### Effective electron mass and minimum direct gap calculated for crystals that contain gallium

We report here the effective electron mass and minimum direct gap of 10 crystals that contain gallium, as calculated at the TASK level in GPAW 26.7.0. All calculations were carried out on structures relaxed beforehand with PBE. It should be borne in mind that the mean atomic mass is determined by the formula and not by the calculations.

| crystal | mean atomic mass (u) | electron mass (mₑ) | minimum direct gap (eV) |
|---|---|---|---|
| Ga4As3P (I-42m) | 66.83 | 0.08 | 1.633 |
| GaAlSb2 (P-4m2) | 85.06 | 0.14 | 1.214 |
| Ga4As3P (P3m1) | 66.83 | 0.16 | 1.505 |
| AlGa2In2N5 (C222_1) | 46.61 | 0.17 | 1.509 |
| GaAlAs2 (P-4m2) | 61.64 | 0.17 | 1.977 |
| Ga2InP3 (R3) | 57.86 | 0.17 | 1.823 |
| GaP (wurtzite) | 50.35 | 0.20 | 2.229 |
| GaAlN2 (P3m1) | 31.18 | 0.25 | 4.012 |
| GaAlN2 (P-4m2) | 31.18 | 0.27 | 3.940 |
| GaAlP2 (P-4m2) | 39.66 | 0.41 | 2.614 |

Broadly speaking, the effective electron mass and the mean atomic mass move in opposite directions: where the former is larger, the latter is usually lower. The comparison of GaAlP2 with GaAlN2 (P3m1) runs counter to this trend. Although GaAlP2 has the larger effective electron mass of the two (0.41 mₑ against 0.25 mₑ), its mean atomic mass is higher (39.66 u against 31.18 u). The effective electron mass does not follow a single direction in the series GaAlN2 (P-4m2) 0.27 mₑ, GaAlP2 0.41 mₑ, GaAlAs2 0.17 mₑ, GaAlSb2 0.14 mₑ, although all other elements are kept the same.